## Calculated volume per atom and density for crystals that contain hydrogen

In this section we compare 9 crystals that contain hydrogen. With PBEsol in VASP, we calculate their volume per atom and density, which the table lists. Unlike the other columns, the mean atomic mass is not a calculated result but follows from the formula.

```
crystal          volume per atom (Å³)  mean atomic mass (u)  density (g/cm³)
NaH12ClO6 (P1)                  14.56                     8              0.9
HCl (Imm2)                      20.28                    18              1.5
NaMoH6 (Fm-3m)                  15.32                    16              1.7
CaGeH6 (Fm-3m)                  14.27                    15              1.7
RbBH4 (C222)                    12.74                    17              2.2
HBr (Cmc2_1)                    21.22                    40              3.2
CsH (NiAs type)                 30.76                    67              3.6
CsH (CsCl type)                 26.00                    67              4.3
SnH2 (P2_1)                     14.90                    40              4.5
```

The volume per atom ranges from 12.74 Å³ for RbBH4 up to 30.76 Å³ for CsH (NiAs type). The volume per atom and the mean atomic mass mostly rise together: a larger volume per atom usually comes with a higher mean atomic mass. The trend breaks for NaH12ClO6 and RbBH4. Although the volume per atom of NaH12ClO6 is larger (14.56 Å³, compared with 12.74 Å³ for RbBH4), the mean atomic mass of NaH12ClO6 is lower (8 u, compared with 17 u).